For this table we calculated the volume per atom and net spin moment per atom of 16 crystals that contain chromium, using PBE+U as implemented in VASP.

| crystal | volume per atom (Å³) | net moment per atom (μB) |
|---|---|---|
| Na4LuCrO5 (Cmcm) | 13.9 | 0.273 |
| MnCr3P4O16 (Pm) | 11.5 | 0.542 |
| Ba3Cr2O7 (Cmce) | 14.1 | 0.000 |
| CrCd2P2O9 (Cc) | 15.0 | 0.143 |
| Ba2CrSn2O8 (P4bm) | 18.5 | 0.154 |
| Sr2CrInO5 (Ima2) | 14.6 | 0.000 |
| MnCr2O5 (Cmcm) | 11.3 | 1.125 |
| Li3Cr2Fe2O8 (C2/m) | 9.9 | 1.000 |
| YCr2CdO6 (Pm) | 11.2 | 0.500 |
| Li5Cr4FeO10 (R-3m) | 9.3 | 0.850 |
| Cs2V4CrO13 (Cm) | 19.8 | 0.100 |
| VCrAgO4 (Cmcm) | 13.1 | 0.571 |
| CsNaCrO3 (Cmcm) | 16.0 | 0.333 |
| Rb3CrF6 (Fm-3m) | 19.6 | 0.300 |
| K2Cr2Sb2O7 (C2/m) | 19.8 | 0.000 |
| Sr4Cr2InO9 (Fmm2) | 13.9 | 0.313 |

The net spin moment per atom mostly runs against the volume per atom: when the volume per atom is larger, the net spin moment per atom is usually smaller. The trend does not hold for Rb3CrF6 and Ba3Cr2O7. Rb3CrF6 has a larger volume per atom than Ba3Cr2O7 (19.6 Å³ and 14.1 Å³). Its net spin moment per atom of 0.300 μB is still larger than the 0.000 μB of Ba3Cr2O7.